### Table of formation energy, density, maximum zone-centre phonon frequency without LO shift and minimum optical phonon frequency for crystals of space group R3m that contain nitrogen

I ran SevenNet-0 calculations in SevenNet 0.13.0 for 14 crystals of space group R3m that contain nitrogen, and the table gives their formation energy, density, maximum zone-centre phonon frequency without LO shift and minimum optical phonon frequency.

| crystal | formation energy (eV/atom) | density (g/cm³) | max. phonon at Γ, no LO shift (cm⁻¹) | min. optical phonon at Γ (cm⁻¹) |
|---|---|---|---|---|
| ZnCuIN | 0.337 | 6.17 | 348 | −47 |
| AlB4Sb4N | 0.152 | 5.60 | 953 | 46 |
| AlInSbN | −0.018 | 5.23 | 583 | 30 |
| ZnGeN2 | −0.080 | 5.77 | 741 | 128 |
| CrWCN | −0.107 | 11.08 | 626 | −176 |
| VCrCN | −0.495 | 6.13 | 635 | −190 |
| ZnSiN2 | −0.542 | 4.66 | 946 | 164 |
| ZrCrCN | −0.684 | 6.59 | 573 | 110 |
| Sc3InBN5 | −0.768 | 5.31 | 695 | −783 |
| TiCrCN | −0.791 | 5.73 | 796 | −106 |
| ScB4N5 | −0.954 | 3.69 | 1266 | −102 |
| TiMoN | −0.978 | 7.46 | 628 | 197 |
| Hf2Ti2MoN5 | −1.453 | 9.76 | 539 | 59 |
| HfTi2Nb2N5 | −1.454 | 8.28 | 552 | 81 |

Crystals with a higher maximum zone-centre phonon frequency without LO shift mostly have a lower density. An exception to this is CrWCN. Its maximum zone-centre phonon frequency without LO shift (626 cm⁻¹) is higher than that of ZnCuIN (348 cm⁻¹), yet its density (11.08 g/cm³) is higher than the 6.17 g/cm³ of ZnCuIN. The mean density is 4.87 g/cm³ for the 3 crystals that contain boron and 6.99 g/cm³ for all other crystals in the table. Any negative frequency in this table is an imaginary frequency. Its presence means that the structure is not stable in its current form. Whether each of these crystals can actually be made is not something these calculations show, and some exist only on paper.